Films that contain bromine, calculated electron affinity, ionisation energy and minimum direct gap

The table below lists the electron affinity, ionisation energy and minimum direct gap of 9 films that contain bromine, calculated at the HSE06@PBE level with GPAW 26.7.0. Relaxed structures from PBE served as the starting point for these calculations.

\begin{tabular}{lrrrrr}
\hline
crystal & crystal structure & film & electron affinity (eV) & ionisation energy (eV) & minimum direct gap (eV) \\
\hline
K2PtBr6(111) & Fm-3m & 18.3 Å & 4.823 & 7.096 & 2.3 \\
Cs2SnI4Br2(101) & I4/mmm & 6.8 Å & 4.760 & 6.357 & 1.6 \\
Cs2PtBr6(110) & – & 8 Å, Br at the surface & 4.481 & 7.230 & 2.8 \\
AgBr(001) & rock salt & 5.8 Å & 4.157 & 6.714 & 3.4 \\
CsCdBr3(10-10) & P6\_3/mmc & 20.5 Å & 2.581 & 6.641 & 4.1 \\
NaBr(001) & rock salt & 15.1 Å & 1.995 & 7.254 & 5.3 \\
KBrO3(11-20) & R3m & 6.0 Å & 1.638 & 7.927 & 6.4 \\
KBr(001) & rock salt & 10.1 Å & 1.392 & 6.751 & 5.4 \\
Li2BrCl(110) & P4/mmm & 10.7 Å & 1.316 & 7.798 & 6.5 \\
\hline
\end{tabular}

Crystals whose minimum direct gap is larger mostly show a higher ionisation energy as well. CsCdBr3(10-10) and K2PtBr6(111) are an exception: the minimum direct gap of CsCdBr3(10-10) is larger (4.1 eV against 2.3 eV), but its ionisation energy of 6.641 eV is lower than that of K2PtBr6(111) (7.096 eV). KBr(001) and Cs2PtBr6(110) should be flagged as well. In spite of the larger minimum direct gap of KBr(001) (5.4 eV, compared with 2.8 eV for Cs2PtBr6(110)), the ionisation energy of KBr(001) is lower, at 6.751 eV against 7.230 eV. Averaged over the 3 crystals that contain caesium, the ionisation energy is 6.743 eV. For the others the mean is 7.257 eV. At the top of the range for ionisation energy is KBrO3(11-20), with 7.927 eV. At the bottom is Cs2SnI4Br2(101), with 6.357 eV.